# A table of crystals of space group P3m1 with their elastic constant C33, elastic constant C12, minimum optical phonon frequency and elastic constant C11

This table holds calculated elastic constant C33, elastic constant C12, minimum optical phonon frequency and elastic constant C11 for 16 crystals of space group P3m1. The method was PET-OMat-S, run in UPET.

```
crystal,C33 (GPa),C12 (GPa),min. optical phonon at Γ (cm⁻¹),C11 (GPa)
HfTi2W3N6,627,175.2,65,507
HfNbWC3,488,164.2,87,500
ZrHfMo4N6,637,144.2,82,438
WMoB,448,156.4,157,428
AlCoIr2,458,146.6,83,417
Co2AgRh,263,126.5,60,278
MgMnO2,143,83.7,132,159
AlIn2SbN2,100,70.0,29,140
Au7Pd2Sn3,109,101.7,16,127
Mn3Au2PtSb3,124,74.7,25,118
Zn2BeSeS2,148,44.4,55,117
Ge13Pb3,93,29.6,20,79
MgCd5Se4S2,77,38.6,24,69
Mg4SiSn3As8,73,41.5,17,67
HgCdTe2,59,26.1,24,50
LiInTe2,44,35.2,34,37
```

On the whole, a crystal with a higher minimum optical phonon frequency also has a higher elastic constant C33. This is a tendency, not a law. LiInTe2 and Au7Pd2Sn3 break the pattern. With 34 cm⁻¹ against 16 cm⁻¹, LiInTe2 has the higher minimum optical phonon frequency. Its elastic constant C33 of 44 GPa is lower than the 109 GPa of Au7Pd2Sn3.